**Density of states near the Fermi level, density, formation energy and mean nearest-neighbour distance of crystals that contain zirconium: Calculated Values**

For 15 crystals that contain zirconium, the density of states near the Fermi level, density, formation energy and mean nearest-neighbour distance were calculated with PBEsol using VASP, and the table gives the results.

| crystal | structure | DOS within 0.2 eV of the Fermi level (states/eV per atom) | density (g/cm³) | formation energy (eV/atom) | mean nearest-neighbour distance (Å) |
|---|---|---|---|---|---|
| ZrCu2P2 | P-3m1 | 0.143 | 6.2 | -0.728 | 2.35 |
| Zr3CN | R-3 | 0.725 | 6.8 | -1.150 | 2.27 |
| ZrHfSiSe6 | P3m1 | 0.448 | 6.8 | -0.644 | 2.64 |
| Zr2Zn | I4/mmm | 1.084 | 7.0 | -0.176 | 2.89 |
| Zr2CO | P6_3/mmc | 0.255 | 7.0 | -1.865 | 2.29 |
| Zr3CN2 | I4/mmm | 0.270 | 7.2 | -1.657 | 2.29 |
| Zr3HfTiN5 | Cm | 0.361 | 8.4 | -1.943 | 2.21 |
| ZrNbPb2O6 | Fm-3m | 0.373 | 8.4 | -2.305 | 2.19 |
| ZrAl2Pt | Pmma | 0.507 | 8.6 | -0.760 | 2.79 |
| ZrMo3N4 | P-3m1 | 0.380 | 8.8 | -0.834 | 2.17 |
| Zr2InNiAu | Cmmm | 0.584 | 10.0 | -0.574 | 2.67 |
| Zr3Hf2N5 | Immm | 0.292 | 10.0 | -1.979 | 2.24 |
| ZrHfCN | P2/m | 0.252 | 10.2 | -1.530 | 2.28 |
| ZrTa4C5 | R-3m | 0.280 | 12.9 | -0.741 | 2.23 |
| CaZrPt6B | P4mm | 0.280 | 15.4 | -0.850 | 2.49 |

In most pairs, the crystal with the higher formation energy also has the larger mean nearest-neighbour distance. ZrMo3N4 and Zr2CO run against this tendency: ZrMo3N4 has the higher formation energy (-0.834 eV/atom against -1.865 eV/atom), yet its mean nearest-neighbour distance is smaller, 2.17 Å against 2.29 Å. The largest mean nearest-neighbour distance in the table belongs to Zr2Zn, at 2.89 Å, and the smallest to ZrMo3N4, at 2.17 Å.